Listed are 11 films that contain silicon with their mean nearest-neighbour distance and surface energy, as calculated with Tersoff in LAMMPS.

\begin{tabular}{lrrrr}
\hline
crystal & crystal structure & film & mean nearest-neighbour distance (Å) & surface energy (J/m²) \\
\hline
SiC7(11-20) & P3m1 & 6.6 Å & 1.5758 & 0.7 \\
SiC2(11-20) & P-3m1 & 5.8 Å & 1.5781 & 0.9 \\
SiO2(100) & Pna2\_1 & 5.1 Å & 1.6536 & 2.3 \\
Si2C3(001) & C2/m & 4.2 Å & 1.6688 & 2.0 \\
SiC(11-20) & P3m1 & 4.6 Å & 1.7072 & 2.3 \\
Si2C(010) & C2/m & 9.7 Å & 1.7506 & 1.5 \\
Si5C3(11-20) & P3m1 & 4.8 Å & 1.8558 & 1.6 \\
Si3C(11-20) & P3m1 & 6.7 Å & 1.9809 & 0.9 \\
Si5C(100) & Imm2 & 7.1 Å & 2.0005 & 1.2 \\
Si7C(010) & Cm & 9.1 Å & 2.0865 & 1.1 \\
Si9C(100) & Imm2 & 7.3 Å & 2.1244 & 1.2 \\
\hline
\end{tabular}

The table shows no clear relation between mean nearest-neighbour distance and surface energy.